For 9 crystals of space group P3m1, UPET calculations at the PET-MAD-S 1.6+D3(BJ) level give the mean nearest-neighbour distances shown below. Mean atomic masses are fixed by the formulas and need no calculation.

```
crystal      mean nearest-neighbour distance (Å)  mean atomic mass (u)
SiPbC2                                      1.97                    65
Sc2SeC                                      2.23                    45
Al8Se7S                                     2.43                    50
Ge2SeS3                                     2.43                    53
Al5GaAs6                                    2.45                    55
ScAl2Ga3As6                                 2.46                    63
GaInAsP                                     2.47                    73
Mg2Cd4TeS5                                  2.51                    66
W2TeSe2S                                    2.52                   114
```

The mean nearest-neighbour distance is largest for W2TeSe2S, at 2.52 Å, and smallest for SiPbC2, at 1.97 Å. A larger mean nearest-neighbour distance tends to go with a higher mean atomic mass. Compare Al8Se7S with SiPbC2. With 2.43 Å, Al8Se7S has the larger mean nearest-neighbour distance (against 1.97 Å), yet its mean atomic mass of 50 u is lower than the 65 u of SiPbC2. With almost equal mean nearest-neighbour distances, 2.51 Å and 2.52 Å, Mg2Cd4TeS5 and W2TeSe2S still differ clearly in mean atomic mass: 66 u against 114 u.